### Calculated degree of spin polarisation near the Fermi level, maximum atomic spin moment and density of states near the Fermi level for crystals of three elements

This entry lists 10 crystals of three elements together with their degree of spin polarisation near the Fermi level, maximum atomic spin moment and density of states near the Fermi level, which I obtained from PBE+rVV10L calculations in VASP. The crystal structures were relaxed beforehand with PBE, not with the method used here.

```
crystal	structure	degree of spin polarisation (%)	max. spin moment of an atom (μB)	DOS within 0.2 eV of the Fermi level (states/eV per atom)
LaRu3Sn2	P6/mmm	15.9	0.35	1.102
GaNi2Ru	Heusler	44.7	0.74	1.442
VCr3C4	Pmmm	39.8	1.26	0.926
NbVO4	I-4m2	89.2	1.69	0.536
Fe3CoB2	Fmm2	17.3	1.95	0.735
LaFe3Sn2	P6/mmm	19.8	2.35	0.980
MnNiP	P-62m	55.5	2.42	0.641
VCrO3	R3	25.9	2.54	0.718
GaFe6Pt	P4/mmm	45.0	2.58	0.868
MnFeO3	R-3	100.0	3.55	0.377
```

The highest density of states near the Fermi level here belongs to GaNi2Ru, at 1.442 states/eV per atom. At the other end is MnFeO3, with 0.377 states/eV per atom. Crystals with a higher degree of spin polarisation near the Fermi level mostly have a lower density of states near the Fermi level, though not without exceptions. GaNi2Ru does not fit this: its degree of spin polarisation near the Fermi level is higher than that of Fe3CoB2 (44.7 % against 17.3 %), yet its density of states near the Fermi level is higher (1.442 states/eV per atom against 0.735 states/eV per atom). I get a mean density of states near the Fermi level of 0.544 states/eV per atom for the 3 crystals that contain oxygen and 0.956 states/eV per atom for the remaining ones. The degree of spin polarisation near the Fermi level hardly differs between GaNi2Ru (44.7 %) and GaFe6Pt (45.0 %), while the density of states near the Fermi level does, 1.442 states/eV per atom against 0.868 states/eV per atom.